The values of minimum optical phonon frequency and lattice parameter a below were calculated, not measured. They cover 16 crystals with the half-Heusler structure and were obtained with LDA in SIESTA. The mean atomic mass is not a result of the calculations. It follows from the formula.

```
crystal  min. optical phonon at Γ (cm⁻¹)  mean atomic mass (u)   a (Å)
InTlPt                             118.3                   171  6.4291
CdCuSb                             130.0                    99  6.1903
ZnGaAu                             162.1                   111  5.9809
AlCuPt                             181.3                    95  5.6510
ZrPtGe                             184.0                   120  6.1020
ScNiBi                             192.0                   104  6.1125
AlCuIr                             193.1                    94  5.5917
NiPtSi                             201.7                    94  5.5171
VRuSi                              207.5                    60  5.6363
NbFeSb                             216.4                    90  5.8707
ZrCoSb                             216.6                    91  5.9882
TiPdGe                             218.7                    76  5.8455
TiNiGe                             255.3                    60  5.5531
ScNiP                              267.1                    45  5.5659
VCoSi                              319.6                    46  5.3253
LiAlSi                             366.3                    21  5.8682
```

The lattice parameter a ranges from 5.3253 Å for VCoSi to 6.4291 Å for InTlPt. Crystals with a higher mean atomic mass mostly have a larger lattice parameter a as well. One exception involves NiPtSi and LiAlSi. Of the two, NiPtSi has the higher mean atomic mass, 94 u to 21 u. Its lattice parameter a, at 5.5171 Å, is smaller than the 5.8682 Å of LiAlSi. For the 4 crystals that contain silicon, the mean lattice parameter a is 5.5867 Å. For the rest it is 5.9067 Å.